We calculated the density of states near the Fermi level, minimum optical phonon frequency and lattice parameter c of 7 crystals with the hcp structure with vdW-DF-cx, running SIESTA 5.4.2, and the values are set out in the table below.

```
crystal  DOS within 0.2 eV of the Fermi level (states/eV per atom)  min. optical phonon at Γ (cm⁻¹)  c (Å)
Ag                                                             0.3                               75  4.724
Os                                                             0.6                              169  4.325
Cu                                                             0.3                              115  4.139
Tl                                                             0.4                               30  5.528
Ti                                                             1.1                              128  4.607
Au                                                             0.3                               47  4.819
Cd                                                             0.2                               36  5.569
```

The minimum optical phonon frequency and the lattice parameter c largely ran against each other: a higher minimum optical phonon frequency usually came with a smaller lattice parameter c. An exception was found in Os and Cu. Although the minimum optical phonon frequency was higher for Os (169 cm⁻¹) than for Cu (115 cm⁻¹), the lattice parameter c of Os was larger: 4.325 Å against 4.139 Å.